## Crystals that contain oxygen: density, mean nearest-neighbour distance and minimum direct gap

Below are 16 crystals that contain oxygen with their density, mean nearest-neighbour distance and minimum direct gap. The values come from vdW-DF calculations run in SIESTA. The mean atomic mass is not a calculated result. It follows from the chemical formula.

```
crystal             density (g/cm³)  mean nearest-neighbour distance (Å)  minimum direct gap (eV)  mean atomic mass (u)
Cu2P2O7 (C2/m)                3.865                                1.637                     0.39                 27.37
GaCuO2 (P6_3/mmc)             5.743                                1.942                     1.32                 41.32
Ca2ScNbO6 (P4/mmm)            3.882                                2.137                     1.33                 31.40
HfSnO4 (Cmmm)                 7.594                                2.115                     1.79                 60.20
SnSiO4 (C2)                   3.389                                1.797                     2.38                 35.13
CuScO2 (P6_3/mmc)             4.313                                1.954                     2.57                 35.12
YCuO2 (P6_3/mmc)              4.701                                1.988                     2.61                 46.11
Ta2O5 (Cmmm)                  7.291                                1.958                     2.75                 63.13
TiGeO3 (P4mm)                 4.016                                1.943                     2.88                 33.70
MgTiO3 (P4mm)                 3.013                                1.908                     3.15                 24.03
SrHf2SnO6 (Amm2)              7.384                                2.147                     3.48                 65.93
Ba2HfO4 (I4/mmm)              6.949                                2.294                     3.76                 73.88
ZrHfO4 (Pc)                   7.823                                2.082                     4.09                 55.62
SiO2 (Pbcn)                   4.109                                1.792                     4.97                 20.03
Al2O3 (R-3)                   3.600                                1.871                     5.68                 20.39
Al2O3 (R-3c)                  3.781                                1.884                     5.88                 20.39
```

The mean nearest-neighbour distance mostly follows the mean atomic mass. A higher mean atomic mass usually comes with a larger mean nearest-neighbour distance. Compare GaCuO2 with Ca2ScNbO6. With 41.32 u against 31.40 u, GaCuO2 has the higher mean atomic mass. Its mean nearest-neighbour distance, however, is smaller, at 1.942 Å against 2.137 Å. The mean nearest-neighbour distance ranges from 1.637 Å for Cu2P2O7 to 2.294 Å for Ba2HfO4.